## Calculated elastic constant C44, volume per atom, Debye temperature and Young's modulus of crystals of space group P3m1 that contain cobalt

Calculations with MACE-MPA-0 in MACE 0.3.16 gave the elastic constant C44, volume per atom, Debye temperature and Young's modulus of the 11 crystals of space group P3m1 that contain cobalt shown below.

| crystal | C44 (GPa) | volume per atom (Å³) | elastic Debye temperature (K) | Young's modulus (GPa) |
|---|---|---|---|---|
| CoNiRu2 | 103.65 | 12.63 | 488.10 | 314.40 |
| Co3Rh2Ru | 91.58 | 12.74 | 474.29 | 301.45 |
| Co10NiCu | 71.17 | 10.97 | 467.62 | 228.14 |
| Co3Ni4Si4 | 50.89 | 11.43 | 446.12 | 169.02 |
| FeCoNi | 60.52 | 11.31 | 413.08 | 173.58 |
| FeCoPd | 62.88 | 13.09 | 366.75 | 166.09 |
| CoNi3SiGe | 46.79 | 11.27 | 350.06 | 124.59 |
| FeCoPt | 64.88 | 13.25 | 341.05 | 200.61 |
| MnCoPd | 40.55 | 13.54 | 328.92 | 131.83 |
| TaCrCo | 61.27 | 13.63 | 312.29 | 159.65 |
| Co5Pt3SiGe3 | 44.38 | 13.26 | 235.77 | 90.95 |

At the two ends of the range in Debye temperature stand CoNiRu2, with 488.10 K, and Co5Pt3SiGe3, with 235.77 K. Where the Young's modulus is higher, the Debye temperature is mostly higher too. Compare FeCoPt and Co3Ni4Si4. The Young's modulus is higher for FeCoPt (200.61 GPa) than for Co3Ni4Si4 (169.02 GPa), while the Debye temperature is lower for FeCoPt (341.05 K) than for Co3Ni4Si4 (446.12 K). Crystals that contain nickel, 5 in number, show a mean Debye temperature of 433.00 K, while the others show 343.18 K.